Calculations with r2SCAN in VASP give the transverse speed of sound, longitudinal speed of sound, mean nearest-neighbour distance and Poisson's ratio of 6 crystals that contain tantalum, collected in the table below.

```
crystal           transverse speed of sound (km/s)  longitudinal speed of sound (km/s)  mean nearest-neighbour distance (Å)  Poisson's ratio
TaW (Fd-3m)                                  2.084                               4.495                                 2.80             0.36
Ta2C (CdI2 type)                             3.167                               5.616                                 2.19             0.27
TaP (I4_1md)                                 3.358                               5.854                                 2.53             0.25
TaTe4 (P4/mcc)                               1.762                               3.025                                 2.89             0.24
Ti3TaC4 (Pm-3m)                              5.270                               8.699                                 2.19             0.21
TaAl10W (P312)                               4.196                               6.835                                 2.75             0.20
```

Where the mean nearest-neighbour distance is larger, the longitudinal speed of sound is mostly lower. The tendency has exceptions, among them TaAl10W and Ta2C. Although the mean nearest-neighbour distance of TaAl10W is larger, at 2.75 Å against 2.19 Å, its longitudinal speed of sound is higher: 6.835 km/s against 5.616 km/s.